Here we look at 14 crystals that contain sulfur. Their band gaps were calculated with PBE, using ABINIT 10.8.3, and are collected in the table. Before these calculations, the structures were relaxed with a different method, r2SCAN. Unlike the other columns, the mean atomic mass comes straight from the formula and not from the calculations.

| crystal | structure | mean atomic mass (u) | band gap (eV) |
|---|---|---|---|
| NaBiS2 | Fdd2 | 74.0 | 1.26 |
| ZnS | wurtzite | 48.7 | 2.21 |
| InS | Pnnm | 73.4 | 1.45 |
| NaBiS2 | I4_1/amd | 74.0 | 0.87 |
| HgS | wurtzite | 116.3 | 0.00 |
| CsAlTeS | Pmm2 | 79.9 | 0.00 |
| Pb3SeS2 | I4/mmm | 127.4 | 0.39 |
| Mg2TeS | P4/mmm | 52.1 | 0.98 |
| InS | wurtzite | 73.4 | 0.00 |
| NaBiS2 | P4/mmm | 74.0 | 0.00 |
| CdS | wurtzite | 72.2 | 1.15 |
| PbS | P6_3/mmc | 119.6 | 1.42 |
| KAlTeS | Pmm2 | 56.4 | 0.00 |
| NaBiS2 | R-3m | 74.0 | 1.47 |

If we sort the crystals by band gap, the mean atomic mass goes up and down without a clear pattern. The band gap decreases steadily down the group: ZnS 2.21 eV, CdS 1.15 eV, HgS 0.00 eV.